## Table of crystals that contain germanium with minimum direct gap, volume per atom and formation energy

I computed minimum direct gap, volume per atom and formation energy for 9 crystals that contain germanium with optB86b-vdW, using VASP. The results are in the table. I took the mean atomic mass from the formula, not from the calculations.

| crystal | structure | minimum direct gap (eV) | mean atomic mass (u) | volume per atom (Å³) | formation energy (eV/atom) |
|---|---|---|---|---|---|
| SiGe | wurtzite | 0.39 | 50 | 21.9 | 0.0520 |
| SiGe | Imm2 | 1.12 | 50 | 21.9 | 0.0246 |
| Si5Ge3 | Pm | 0.72 | 45 | 21.2 | 0.0144 |
| MgGeAs2 | I-42d | 0.56 | 62 | 25.3 | -0.2561 |
| Ge4TeSeS2 | Pm | 0.70 | 70 | 23.4 | -0.2841 |
| Ge2N2O | Cmc2_1 | 2.90 | 38 | 13.8 | -0.6603 |
| TiGeO3 | cubic perovskite | 2.18 | 34 | 11.6 | -2.2367 |
| ZrGeO4 | P-4m2 | 1.04 | 38 | 10.7 | -2.5282 |
| Ba2HfGeO6 | P4/mmm | 1.72 | 62 | 13.4 | -3.0351 |

The formation energy and the volume per atom tend to rise together in this table. One exception: SiGe (wurtzite) has a higher formation energy than MgGeAs2, 0.0520 eV/atom against -0.2561 eV/atom, but its volume per atom is smaller, 21.9 Å³ against 25.3 Å³. 4 crystals contain oxygen. Their formation energy averages -2.1151 eV/atom, against -0.0898 eV/atom for the remaining ones. SiGe (wurtzite) has the highest formation energy in the table, 0.0520 eV/atom. Ba2HfGeO6 has the lowest, -3.0351 eV/atom.